Table of band gaps for crystals that contain caesium

This exercise uses calculated data for 10 crystals that contain caesium. The table gives band gaps, obtained with rSCAN in Quantum ESPRESSO 7.5. All crystal structures had been optimized with PBE before the calculations. Note on the mass column: it comes from the formula alone, not from the calculations.

```
crystal,mean atomic mass (u),band gap (eV)
CsRbCd2F6 (Fm-3m),55.72,3.803
Cs6IClO2 (P-6m2),99.18,1.931
CsCdF3 (cubic perovskite),60.46,3.855
Cs3RbCl4 (P4/mmm),78.25,5.496
Cs2S3 (Cmc2_1),72.40,1.568
Cs3RbCl4 (Cmmm),78.25,5.515
CsSrICl2 (P4mm),83.67,4.925
Cs2LiLaCl6 (Fm-3m),62.44,5.537
CsRbICl (P4mm),95.18,4.510
CsRbAu6S4 (Cm),127.37,1.664
```

The largest band gap in the table belongs to Cs2LiLaCl6, at 5.537 eV. The smallest belongs to Cs2S3, at 1.568 eV. We look for a trend between the mean atomic mass and the band gap. This table shows none. Some crystals here contain chlorine, namely 6 of them. Their band gap averages 4.652 eV. The rest average 2.723 eV.